The following table gives calculated values for the volume per atom and net spin moment per atom of 7 crystals of space group R-3m. All values come from LDA calculations performed in CP2K 2026.2.

| crystal | volume per atom (Å³) | net moment per atom (μB) |
|---|---|---|
| MnS | 15.3 | 0.00 |
| NiO | 8.4 | 0.00 |
| Co3Sn2S2 | 14.7 | 0.14 |
| NaVSe2 | 19.7 | 0.50 |
| MnSe | 18.1 | 0.00 |
| MnCdSe2 | 20.1 | 0.00 |
| CdNiO2 | 10.5 | 0.49 |

The values of the net spin moment per atom and the volume per atom vary independently of each other in this table, as far as can be seen. Of all the entries, MnCdSe2 shows the largest volume per atom (20.1 Å³) and NiO the smallest (8.4 Å³).